**On the formation energy, band gap on the k-point mesh and maximum atomic spin moment of crystals that contain iron**

Calculations with PBE+U in VASP yield the formation energy, band gap on the k-point mesh and maximum atomic spin moment of 8 crystals that contain iron, which the table collects. A gap below 0.1 eV counts as zero.

| crystal | formation energy (eV/atom) | gap on the k-point mesh (eV) | max. spin moment of an atom (μB) |
|---|---|---|---|
| Eu12Fe6Au (Im-3) | 0.208 | 0.00 | 6.83 |
| RbTlFeF6 (Imma) | -2.566 | 0.00 | 4.40 |
| Rb5FeCo2O6 (I-42d) | -1.497 | 1.85 | 4.09 |
| Cs4FeSbO5 (Cm) | -1.659 | 1.51 | 4.09 |
| CrFeAgF6 (P4_2nm) | -2.465 | 2.06 | 3.79 |
| BaVFeF7 (C2) | -3.351 | 2.19 | 3.78 |
| VTlFeF6 (Imma) | -2.783 | 2.24 | 3.78 |
| TaFeAgO4 (P4_322) | -2.126 | 1.89 | 3.74 |

With 6.83 μB, Eu12Fe6Au has the largest maximum atomic spin moment of all, while the maximum atomic spin moment of TaFeAgO4, 3.74 μB, is the smallest in the table. As a tendency, the maximum atomic spin moment is smaller in those crystals whose band gap on the k-point mesh is larger. BaVFeF7 and TaFeAgO4 go against this tendency: BaVFeF7 has the larger band gap on the k-point mesh of the two (2.19 eV against 1.89 eV), yet its maximum atomic spin moment, 3.78 μB, is larger than that of TaFeAgO4, 3.74 μB.